# Films that contain platinum: surface energy and mean nearest-neighbour distance

What this table holds is the surface energy and mean nearest-neighbour distance of 10 films that contain platinum. None of it is measured: every value comes from r2SCAN calculations run in the unnamed code.

```
crystal          crystal structure    film  surface energy (J/m²)  mean nearest-neighbour distance (Å)
PtAs2(10-11)                 P-3m1  15.7 Å                  0.580                               2.4775
Mg2PtSn(0001)             P6_3/mmc   4.2 Å                  0.998                               2.7222
Mg2TaPt3(110)               P4/mmm   8.1 Å                  1.899                               2.7070
Hf2AlPt2Sb(110)              I-42d   4.4 Å                  1.835                               2.5792
YPtSb(110)            half-Heusler   6.9 Å                  1.246                               2.7637
Al4CuPt(11-20)                R-3m   6.2 Å                  1.480                               2.4592
InPt3(311)              Cu3Au type   3.6 Å                  1.575                               2.6506
CaGaPt(010)                   Pnma   6.6 Å                  1.060                               2.6515
BaPt4Si4(100)                 I4/m   4.2 Å                  1.174                               2.4623
Ti2GaPt2Sb(110)              I-42d   6.4 Å                  1.808                               2.5470
```

If you try to line up the mean nearest-neighbour distances against the surface energies, no clear pattern comes out for these crystals.